### Tabulated formation energy and minimum direct gap for crystals of space group P4/mmm

Collected below are the formation energy and minimum direct gap of 18 crystals of space group P4/mmm, obtained from PBEsol calculations carried out with GPAW 26.7.0.

| crystal | formation energy (eV/atom) | minimum direct gap (eV) |
|---|---|---|
| SrCaF4 | -3.924 | 6.91 |
| RbKZn2F6 | -2.542 | 5.20 |
| Mg3ZnO4 | -2.420 | 3.52 |
| Ca2HfSnO6 | -2.717 | 3.22 |
| Rb2NaBiF6 | -2.570 | 3.20 |
| Ba3Hf2SnO9 | -3.044 | 2.97 |
| Ba2CeZrO6 | -3.246 | 2.43 |
| Cs4TiSnCl12 | -1.779 | 2.32 |
| Sr3ZrTi2O9 | -3.250 | 2.03 |
| LaTa2AgO7 | -2.540 | 1.82 |
| ZrHfGe2O6 | -2.122 | 1.43 |
| RbMg4As2P | -0.635 | 1.23 |
| KMg4As2P | -0.622 | 1.20 |
| NaBr2Cl | -0.965 | 1.16 |
| TlPbI2Br | -0.697 | 1.04 |
| NaMg4As2P | -0.542 | 0.90 |
| YAlN2 | -1.156 | 0.52 |
| Sc3InN4 | -1.486 | 0.26 |

Within this set, SrCaF4 shows the largest minimum direct gap and Sc3InN4 the smallest. The table shows a general tendency for the minimum direct gap to decrease with increasing formation energy, even if individual crystals depart from it.

Counter to this trend, the formation energy of Mg3ZnO4 (-2.420 eV/atom) is higher than that of Sr3ZrTi2O9 (-3.250 eV/atom), and yet the minimum direct gap of Mg3ZnO4 (3.52 eV) is larger than that of Sr3ZrTi2O9 (2.03 eV). A further exception is provided by KMg4As2P and Sc3InN4. Although KMg4As2P has the higher formation energy (-0.622 eV/atom against -1.486 eV/atom), its minimum direct gap is larger than that of Sc3InN4 (1.20 eV against 0.26 eV). A clear trend appears in NaMg4As2P 0.90 eV, KMg4As2P 1.20 eV, RbMg4As2P 1.23 eV: with each step down the group, the minimum direct gap increases. Splitting the table, one finds a mean minimum direct gap of 5.10 eV among the 3 crystals that contain fluorine and of 1.74 eV among the others.